Refractive indices of crystals that contain chlorine

Listed below are 13 crystals that contain chlorine together with their refractive indices. These values were obtained from calculations with PBE+D3(BJ) performed in Quantum ESPRESSO. Values of the mean atomic mass were taken from the chemical formula and did not come from the calculations.

\begin{tabular}{lrr}
\hline
crystal & mean atomic mass (u) & long-wavelength refractive index \\
\hline
Au2BrCl (I-4m2) & 127.32 & 2.38 \\
AuCl (P4\_2/ncm) & 116.21 & 2.32 \\
AuCl (I4\_1/amd) & 116.21 & 2.37 \\
InSbI3Cl3 (P3) & 90.45 & 2.26 \\
BiCl3 (P-31m) & 78.83 & 1.99 \\
CdHgCl4 (C2/m) & 75.80 & 1.96 \\
BaCl2 (Pnma) & 69.41 & 1.81 \\
SrHCl (P4/nmm) & 41.36 & 1.89 \\
CaZnCl4 (P2/m) & 41.21 & 1.78 \\
MgCl2 (Pmma) & 31.74 & 1.71 \\
MgB2Cl8 (P-3m1) & 29.96 & 1.69 \\
HgH4C4N2Cl2 (C2/m) & 27.04 & 1.89 \\
AlClO (Pmmn) & 26.14 & 1.75 \\
\hline
\end{tabular}

- The mean atomic mass and the refractive index tended to rise together: where the mean atomic mass was higher, the refractive index was usually higher as well.
- An exception to this tendency was CaZnCl4: its mean atomic mass was higher than that of HgH4C4N2Cl2 (41.21 u against 27.04 u), yet its refractive index was lower (1.78 against 1.89).
- A further exception was MgB2Cl8, which had a higher mean atomic mass than AlClO (29.96 u against 26.14 u), yet its refractive index of 1.69 was lower than that of AlClO, at 1.75.
- The highest refractive index in the table was found for Au2BrCl (2.38), the lowest for MgB2Cl8 (1.69).
- Averaged over the 3 crystals that contain gold, the refractive index was 2.36, compared with 1.87 for the remaining crystals.